Here is what I got for 10 crystals of space group Pmmm that contain arsenic. The table lists their density, lattice parameter a and lattice parameter b, all calculated with PBE in GPAW.

\begin{tabular}{lrrr}
\hline
crystal & density (g/cm³) & a (Å) & b (Å) \\
\hline
AlCuPbAs2 & 5.58 & 3.6114 & 5.150 \\
MgAlCuAs2 & 3.89 & 3.6987 & 4.362 \\
AlCuSnAs2 & 5.05 & 3.7266 & 4.313 \\
NaCaAlAs2 & 2.72 & 4.4175 & 5.089 \\
CaAlAgAs2 & 3.88 & 3.9334 & 4.910 \\
CaAlCuAs2 & 3.57 & 3.7508 & 4.930 \\
Ta3As5 & 11.03 & 3.2778 & 4.501 \\
ZnAlCuAs2 & 5.03 & 3.7130 & 3.839 \\
CaLiAlAs2 & 2.75 & 3.9813 & 5.099 \\
AlCuGeAs2 & 5.10 & 3.6635 & 3.798 \\
\hline
\end{tabular}

In general, the lattice parameter a goes down as the density goes up. Where the density is higher, the lattice parameter a tends to be smaller. One case that doesn't fit is AlCuSnAs2 compared with MgAlCuAs2. The density of AlCuSnAs2 is 5.05 g/cm³ and that of MgAlCuAs2 is 3.89 g/cm³, but the lattice parameter a of AlCuSnAs2 (3.7266 Å) is larger than the 3.6987 Å of MgAlCuAs2. Going down the group (AlCuGeAs2 3.6635 Å, AlCuSnAs2 3.7266 Å, AlCuPbAs2 3.6114 Å), the lattice parameter a doesn't change in one direction all the way.